Calculations were carried out with VASP at the r2SCAN level for 7 films that contain potassium. The minimum direct gap and ionisation energy obtained are listed below. The crystal structures had been relaxed beforehand with PBEsol.

| crystal | crystal structure | film | minimum direct gap (eV) | ionisation energy (eV) |
|---|---|---|---|---|
| KNaCl2(110) | – | 9 Å, Na at the surface | 4.92 | 6.6 |
| KCl(001) | rock salt | 18.7 Å | 5.84 | 6.6 |
| K2BrCl(11-20) | R-3m | 9.0 Å | 4.85 | 6.0 |
| CsK3Tl2Br6(11-20) | – | 7 Å, Tl at the surface | 3.86 | 5.9 |
| CsKBr2(11-20) | – | 7 Å, Cs at the surface | 4.62 | 5.7 |
| K2Sn2AsP(10-10) | – | 7 Å, P at the surface | 0.73 | 3.1 |
| K3AuGe4(100) | Pmmn | 6.6 Å | 1.15 | 2.9 |

The minimum direct gap ranges from 0.73 eV for K2Sn2AsP(10-10) to 5.84 eV for KCl(001). Crystals with a larger minimum direct gap tend to have a higher ionisation energy as well. CsKBr2(11-20) goes against this: its minimum direct gap is larger than that of CsK3Tl2Br6(11-20) (4.62 eV against 3.86 eV), yet its ionisation energy is lower (5.7 eV against 5.9 eV). When the crystals are divided according to whether they contain chlorine, mean minimum direct gaps of 5.20 eV (for the 3 that do) and 2.59 eV (for the others) are found.